So what's in the table: 9 films that contain phosphorus, with ionisation energy, electron affinity and minimum direct gap for each, worked out using AM05 in SIESTA. For the structures, we started from ones relaxed with r2SCAN.

```
crystal           crystal structure    film  ionisation energy (eV)  electron affinity (eV)  minimum direct gap (eV)
BaZn2P2(100)                 I4/mmm   4.0 Å                     3.3                    2.08                     1.23
AlGa4P5(11-20)                  R3m   3.8 Å                     5.6                    3.57                     2.16
Al2InPN2(11-20)                P3m1   3.5 Å                     5.6                    3.48                     2.29
Al4GaAsP4(11-20)                R3m   3.9 Å                     5.7                    3.52                     2.21
OsP2(010)                      Pnnm  17.7 Å                     5.3                    4.72                     0.62
Ga2InP3(10-10)               P6_3mc  10.2 Å                     4.9                    3.75                     1.12
ZnSiAsP(010)                     Cc  11.6 Å                     5.2                    4.39                     1.09
Ca2PI(11-20)                   R-3m  17.2 Å                     3.4                    1.89                     1.50
BP(110)                 zinc blende  11.2 Å                     5.4                    5.28                     1.03
```

- The largest minimum direct gap in the table belongs to Al2InPN2(11-20), at 2.29 eV, and the smallest to OsP2(010), at 0.62 eV.
- Crystals with a larger electron affinity mostly have a smaller minimum direct gap.
- One exception is AlGa4P5(11-20) against BaZn2P2(100): AlGa4P5(11-20) has the larger electron affinity (3.57 eV versus 2.08 eV), but its minimum direct gap is larger, 2.16 eV versus 1.23 eV.
- Averaged over the 3 crystals that contain aluminium, minimum direct gap comes to 2.22 eV. For all the others it's 1.10 eV.